We calculated electron affinity, minimum direct gap and ionisation energy for 6 films with (010) faces with MS2, using VASP. The table gives the results. All structures had been relaxed with PBEsol before these calculations.

| crystal | crystal structure | film | electron affinity (eV) | minimum direct gap (eV) | ionisation energy (eV) |
|---|---|---|---|---|---|
| SiGeO4(010) | Cmmm | 9.2 Å | 5.4 | 2.371 | 7.74 |
| Sb4Te5Se(010) | C2/m | 8.5 Å | 4.2 | 0.789 | 4.86 |
| MgZn2SnO4(010) | – | 11 Å, Sn at the surface | 3.5 | 2.385 | 5.57 |
| MgZnO2(010) | – | 11 Å, Mg at the surface | 3.4 | 1.801 | 5.16 |
| ZrHfO4(010) | P2_1/m | 6.9 Å | 2.3 | 4.636 | 6.98 |
| NaHO(010) | P2_1/m | 10.1 Å | 1.3 | 3.060 | 4.22 |

ZrHfO4(010) has the largest minimum direct gap in the table, 4.636 eV. The smallest minimum direct gap, 0.789 eV, belongs to Sb4Te5Se(010). Where the minimum direct gap is larger, the electron affinity is mostly smaller. SiGeO4(010) departs from this. Its minimum direct gap is larger than that of Sb4Te5Se(010) (2.371 eV against 0.789 eV), yet its electron affinity is larger (5.4 eV against 4.2 eV).